Table of lattice parameter a and Fermi velocity for crystals with the hcp structure

For 9 crystals with the hcp structure I computed the lattice parameter a and Fermi velocity with TPSS. The calculations were carried out in VASP, and the table summarizes the results.

```
crystal  a (Å)  mean Fermi velocity (×10⁵ m/s)
Pd        2.74                           2.496
Y         3.64                           2.670
Nb        2.86                           4.686
Ir        2.74                           5.326
Rh        2.71                           4.034
Cr        2.46                           3.367
Mg        3.18                          10.236
Sn        3.41                          12.200
Ru        2.71                           6.840
```

At 12.200 ×10⁵ m/s, the Fermi velocity of Sn is the highest in the table. The lowest Fermi velocity, 2.496 ×10⁵ m/s, belongs to Pd. The Fermi velocity and the lattice parameter a show no consistent relation across these crystals.